Crystals of the CsCl type compared by volume per atom and Fermi velocity

The table below lists the volume per atom and Fermi velocity of 17 crystals of the CsCl type. All values were calculated with rev-vdW-DF2 in VASP.

```
crystal  volume per atom (Å³)  mean Fermi velocity (×10⁵ m/s)
AlPt                     14.6                           10.14
TiGa                     15.6                            2.59
FeNi                     11.3                            2.38
YZn                      22.3                            2.92
CoGe                     12.5                            3.25
BiI                      32.3                            7.46
MgSc                     22.8                            3.10
NbRu                     15.7                            3.34
RhW                      15.1                            4.00
WMo                      15.8                            6.34
CuW                      13.8                            4.05
YIn                      26.0                            4.17
TiMo                     15.5                            4.20
HgCl                     23.3                            3.97
HfCo                     15.2                            3.83
TiAl                     15.9                            2.68
FePt                     14.0                            3.05
```

In this table, the volume per atom and the Fermi velocity are not related in any clear way.